For 8 crystals of three elements, the effective hole mass and band gap were calculated with revPBE, using GPAW 26.7.0, and are given in the following table. Before these calculations, the structures were relaxed with r2SCAN.

| crystal | hole mass (mₑ) | band gap (eV) |
|---|---|---|
| Ge3SnTe4 (Cm) | 0.211 | 0.519 |
| Ge3PbTe4 (Cm) | 0.266 | 0.667 |
| Al3As2P (I-4m2) | 0.282 | 1.504 |
| Lu3AsSe3 (R3m) | 0.467 | 0.760 |
| CdZnS2 (P3m1) | 0.543 | 1.346 |
| Ti3GeO8 (Pmmm) | 2.060 | 1.465 |
| HfTi3O8 (Pmmm) | 2.345 | 1.885 |
| ZrTi3O8 (Pmmm) | 2.357 | 1.880 |

The band gap ranges from 0.519 eV for Ge3SnTe4 to 1.885 eV for HfTi3O8. The effective hole mass and the band gap tend to rise together across the table. The tendency does not hold for CdZnS2 and Al3As2P. With an effective hole mass of 0.543 mₑ, CdZnS2 exceeds Al3As2P (0.282 mₑ), but the band gap of CdZnS2, 1.346 eV, is smaller than that of Al3As2P, 1.504 eV. The mean band gap is 1.743 eV over the 3 crystals that contain oxygen and 0.959 eV over the remaining ones.

Band gaps calculated with revPBE are usually smaller than measured ones.